I've put the formation energy, density and shear modulus of 9 crystals of space group P-31m into the table below. The figures come from MACE-MPA-0 calculations run in MACE.

| crystal | formation energy (eV/atom) | density (g/cm³) | shear modulus (GPa) |
|---|---|---|---|
| Li3AlGa2O6 | −2.2729 | 4.32 | 56 |
| AlGaIn2O4 | −1.8575 | 6.27 | 64 |
| AlGaCu2O4 | −1.8267 | 5.50 | 62 |
| AlInAg2O4 | −1.6080 | 6.60 | 53 |
| AlIn5Ag6O12 | −1.3173 | 6.76 | 36 |
| La10Sn6ICl | −0.9932 | 6.51 | 26 |
| Zr6C5N | −0.9090 | 6.68 | 143 |
| Ti2CrMo3N6 | −0.8089 | 7.43 | 173 |
| NiAuSn2 | −0.1732 | 9.89 | 29 |

The density is highest for NiAuSn2, at 9.89 g/cm³, and lowest for Li3AlGa2O6, at 4.32 g/cm³. In most cases a higher density goes with a higher formation energy, although there are exceptions. The trend breaks down for AlGaIn2O4 and AlGaCu2O4. Although AlGaIn2O4 has the higher density of the two (6.27 g/cm³ and 5.50 g/cm³), its formation energy is lower than that of AlGaCu2O4 (−1.8575 eV/atom and −1.8267 eV/atom).